Calculations with PBE in Quantum ESPRESSO provide the density of states near the Fermi level and mean nearest-neighbour distance of 14 crystals of space group P-6m2, which are set out in the table below. The mean atomic mass listed in the table is not a result of the calculations but follows directly from the chemical formula.

```
crystal    mean atomic mass (u)  DOS within 0.2 eV of the Fermi level (states/eV per atom)  mean nearest-neighbour distance (Å)
Na2CuSbO4                  36.9                                                        0.2                                 2.08
TiNbC2                     41.2                                                        0.7                                 2.24
ZnCdO2                     52.4                                                        0.0                                 2.15
Nb2MoN3                    54.0                                                        0.4                                 2.21
TaNb4C5                    61.3                                                        0.8                                 2.27
NiCu3                      62.3                                                        0.5                                 2.53
BaAlSi                     64.1                                                        0.5                                 2.86
TiTaCo6                    72.8                                                        1.1                                 2.47
TiCo6W                     73.2                                                        1.0                                 2.47
Cu2BiSb                   114.5                                                        0.4                                 2.66
NiAuSn2                   123.3                                                        0.4                                 2.64
AgAu2Pd                   152.1                                                        0.4                                 2.87
MgVHg6                    159.8                                                        0.6                                 3.10
MgTaHg6                   176.1                                                        0.5                                 3.01
```

The largest mean nearest-neighbour distance in the table is found for MgVHg6, namely 3.10 Å, and the smallest for Na2CuSbO4, namely 2.08 Å. Looking across the table, the mean nearest-neighbour distance is mostly larger where the mean atomic mass is higher, even if this does not hold for every pair of crystals. TiCo6W runs against this tendency: its mean atomic mass of 73.2 u is higher than that of BaAlSi (64.1 u), yet its mean nearest-neighbour distance, 2.47 Å, is smaller than the 2.86 Å found for BaAlSi.